The table lists density of states near the Fermi level and maximum atomic spin moment for 11 sheets that contain tellurium, all calculated with PBE in FLEUR MaX-R8.1.

| crystal | DOS within 0.2 eV of the Fermi level (states/eV per atom) | max. spin moment of an atom (μB) |
|---|---|---|
| MnInBiTe4 | 0.24 | 4.3 |
| CoSb2Te4 | 0.43 | 0.9 |
| HfMnPTe2 | 0.42 | 3.4 |
| NiBiSbTe4 | 0.61 | 0.8 |
| MnGaBiTe4 | 0.37 | 4.1 |
| ZrMoTe2Se2 | 0.66 | 0.2 |
| CrTe2 | 0.60 | 2.6 |
| VWTeSe3 | 0.49 | 0.5 |
| VPt2Te6 | 0.46 | 1.6 |
| FeBiSbTe4 | 0.60 | 3.2 |
| CoBiSbTe4 | 0.45 | 0.9 |

As a rule, though with exceptions, the maximum atomic spin moment is smaller in crystals whose density of states near the Fermi level is higher. Compared with CoSb2Te4, FeBiSbTe4 has a higher density of states near the Fermi level, 0.60 states/eV per atom against 0.43 states/eV per atom, and nevertheless a larger maximum atomic spin moment, 3.2 μB against 0.9 μB.